**Crystals of four elements, calculated elastic constant C11, elastic constant C12 and volume per atom**

This entry records elastic constant C11, elastic constant C12 and volume per atom for 16 crystals of four elements. None of the values are measured: each comes from a PET-MAD-S 1.6 calculation in UPET.

| crystal | structure | C11 (GPa) | C12 (GPa) | volume per atom (Å³) |
|---|---|---|---|---|
| ZrHfCN | P3m1 | 440 | 114.16 | 12.4 |
| Sc2Nb2CN3 | R-3m | 399 | 150.45 | 11.3 |
| NbVPC | P-6m2 | 364 | 138.22 | 12.4 |
| Zr2TaNb2N5 | R3m | 358 | 150.46 | 11.4 |
| Ti3Al2W3C4 | P-3m1 | 318 | 93.48 | 12.4 |
| Sr2CaMoO6 | Fm-3m | 263 | 56.89 | 14.0 |
| Sr2MgWO6 | Fm-3m | 260 | 79.25 | 12.4 |
| ZrHfSi2S8 | P422 | 163 | 90.90 | 18.6 |
| GaIn2SbN2 | P3m1 | 145 | 69.84 | 19.0 |
| Li2AgHF2 | P-3m1 | 103 | 32.54 | 10.1 |
| CuAgPdBi | F-43m | 84 | 100.08 | 18.0 |
| Li2WGeTe6 | R3 | 48 | 25.33 | 26.6 |
| MgZnSnSe4 | I-4 | 44 | 19.70 | 27.2 |
| AlInCdTe4 | I-4 | 40 | 20.33 | 34.3 |
| LaCuSbCl | R3m | 30 | 13.53 | 37.2 |
| BaSnNCl | R3m | 26 | 67.17 | 25.4 |

Elastic constant C12 and elastic constant C11 broadly go together here: a higher elastic constant C12 usually comes with a higher elastic constant C11. It does not hold for CuAgPdBi against Sr2CaMoO6: elastic constant C12 100.08 GPa against 56.89 GPa, but elastic constant C11 84 GPa against 263 GPa, so the elastic constant C11 of CuAgPdBi is lower.

Elastic constant C11 runs from 26 GPa for BaSnNCl up to 440 GPa for ZrHfCN. Of the crystals listed, 4 contain carbon. Their mean elastic constant C11 is 380 GPa, whilst the others come to 130 GPa.